This page collects calculated mean nearest-neighbour distance and surface energy for 9 films that contain phosphorus. The calculations used PET-OMAD-S+D3(BJ) in UPET.

<table>
<tr><th>crystal</th><th>crystal structure</th><th>film</th><th>mean nearest-neighbour distance (Å)</th><th>surface energy (J/m²)</th></tr>
<tr><td>BP(110)</td><td>zinc blende</td><td>16.0 Å</td><td>1.926</td><td>2.71</td></tr>
<tr><td>GaBPN(11-20)</td><td>R3m</td><td>8.0 Å</td><td>1.709</td><td>1.86</td></tr>
<tr><td>Al2GaP3(100)</td><td>Imm2</td><td>5.8 Å</td><td>2.323</td><td>1.30</td></tr>
<tr><td>Al2InP3(010)</td><td>Imm2</td><td>17.8 Å</td><td>2.364</td><td>1.28</td></tr>
<tr><td>Al2AsP(11-20)</td><td>R3m</td><td>5.9 Å</td><td>2.357</td><td>1.19</td></tr>
<tr><td>Al4SbAsP2(010)</td><td>Cm</td><td>6.1 Å</td><td>2.385</td><td>1.07</td></tr>
<tr><td>AlGa2As2P(11-20)</td><td>P3m1</td><td>5.9 Å</td><td>2.379</td><td>1.05</td></tr>
<tr><td>Al3SbAsP(010)</td><td>Cm</td><td>4.1 Å</td><td>2.380</td><td>0.89</td></tr>
<tr><td>In2AsP(11-20)</td><td>R3m</td><td>10.6 Å</td><td>2.548</td><td>0.85</td></tr>
</table>

In this table, the surface energy tends to drop as the mean nearest-neighbour distance rises. The tendency does not hold for BP(110) compared with GaBPN(11-20). BP(110) has the larger mean nearest-neighbour distance, 1.926 Å against 1.709 Å. Its surface energy of 2.71 J/m² is still higher than the 1.86 J/m² of GaBPN(11-20). The surface energy ranges from 0.85 J/m² for In2AsP(11-20) to 2.71 J/m² for BP(110).